For 9 crystals that contain nitrogen, the effective hole mass and band gap were calculated with SCAN, using GPAW, and are collected in the table below. The structures used here come from an earlier relaxation with r2SCAN.

| crystal | hole mass (mₑ) | band gap (eV) |
|---|---|---|
| YScAlN3 (Imm2) | 0.402 | 0.978 |
| Ge2N2O (Cmc2_1) | 1.398 | 3.313 |
| YScIn2N4 (P4mm) | 0.733 | 1.022 |
| YScAl2N4 (P4mm) | 0.391 | 0.643 |
| GaBN2 (P3m1) | 0.671 | 3.853 |
| ScGaN2 (P3m1) | 2.602 | 2.517 |
| Au3N (ReO3 type) | 0.191 | 0.381 |
| Si2N2O (Cmc2_1) | 2.376 | 5.612 |
| GaAlN2 (P3m1) | 0.716 | 3.463 |

Of the crystals in the table, ScGaN2 has the largest effective hole mass (2.602 mₑ) and Au3N has the smallest effective hole mass (0.191 mₑ). The effective hole mass mostly follows the band gap: crystals with a larger band gap generally show a larger effective hole mass.

Compare GaBN2 with ScGaN2: the band gap is larger for GaBN2 (3.853 eV) than for ScGaN2 (2.517 eV), while the effective hole mass of GaBN2 (0.671 mₑ) is smaller than that of ScGaN2 (2.602 mₑ). This is an exception to the tendency. A mean effective hole mass of 0.503 mₑ is found for the 3 crystals that contain aluminium, against 1.329 mₑ for the remaining ones.